The table below lists the elastic constant C13, maximum zone-centre phonon frequency without LO shift, Poisson's ratio and elastic constant C44 of 10 crystals that contain carbon, calculated with MACE-MPA-0 in MACE.

```
crystal    structure  C13 (GPa)  max. phonon at Γ, no LO shift (cm⁻¹)  Poisson's ratio  C44 (GPa)
GeSnPb7C7       P3m1       40.7                                 449.5            0.392        5.1
NbSi3C4        P-4m2      129.8                                 732.7            0.323       56.6
Hf4VC5        I4/mmm      121.1                                 714.2            0.221      154.8
TiCrAlC        P-3m1      108.5                                 629.2            0.243      118.1
Zr2CO           R-3m      147.1                                 531.2            0.303       98.5
HfTaNb2C4     P4/mmm      154.3                                 601.9            0.241      173.7
HfWCN           P3m1      124.4                                 432.8            0.324       42.3
TiVC          P4/nmm      130.5                                 620.3            0.254      130.2
ZnCS3           R-3c       41.6                                 855.4            0.368       14.4
Ge2SnC           R3m       56.5                                 536.3            0.339       29.8
```

As a rule, a higher Poisson's ratio goes with a lower elastic constant C44 in this table, with some exceptions. HfTaNb2C4 and Hf4VC5 go against this. The Poisson's ratio of HfTaNb2C4 is higher (0.241 against 0.221), but its elastic constant C44 is higher than that of Hf4VC5 (173.7 GPa against 154.8 GPa). GeSnPb7C7 has the highest Poisson's ratio in the table, 0.392, and Hf4VC5 the lowest, 0.221.

Some of these crystals exist only on paper, and calculations like these don't show which of them can actually be made.